# Point defects in crystals that contain niobium, calculated change in volume per atom and distance to the site's neighbours

Below are the change in volume per atom and distance to the site's neighbours of 10 point defects in crystals that contain niobium, as calculated using PBE+D3(BJ) in VASP 6.6.1.

| crystal | crystal structure | defect | change in volume (%) | mean distance to neighbours (Å) |
|---|---|---|---|---|
| NbWTeSe3 | P3m1 | P-doped, cell of 24 atoms | -1.5 | 2.44 |
| NbW2MoS8 | P-6m2 | 12.5% Sb | 3.0 | 2.99 |
| NbW2MoSe8 | P-6m2 | P-doped, cell of 36 atoms | -0.7 | 2.42 |
| NbWSeS3 | P3m1 | 8.33% As | 0.0 | 2.55 |
| NbWTeS3 | P3m1 | 16.7% As | 0.8 | 2.58 |
| Nb2SeS3 | P3m1 | 25% Ta | 0.3 | 2.53 |
| Ta3NbSe8 | P-6m2 | 12.5% I | 3.9 | 2.80 |
| NbWSe2S2 | P-6m2 | 12.5% Br | 0.4 | 2.64 |
| NbW3S8 | P-6m2 | P-doped, cell of 36 atoms | -0.3 | 2.42 |
| NbCl4 | C2/m | Te-doped, cell of 30 atoms | 2.1 | 2.69 |

At the top of the range for change in volume per atom is Ta3NbSe8 with 12.5% I, with 3.9 %. At the bottom is P-doped NbWTeSe3, with -1.5 %. On the whole, crystals with a larger distance to the site's neighbours also have a larger change in volume per atom. P-doped NbWTeSe3 and P-doped NbW3S8 are an exception: the distance to the site's neighbours of P-doped NbWTeSe3 is larger (2.44 Å against 2.42 Å), but its change in volume per atom of -1.5 % is smaller than that of P-doped NbW3S8 (-0.3 %). The 7 crystals that contain tungsten have a mean change in volume per atom of 0.2 %, against 2.1 % for the remainder.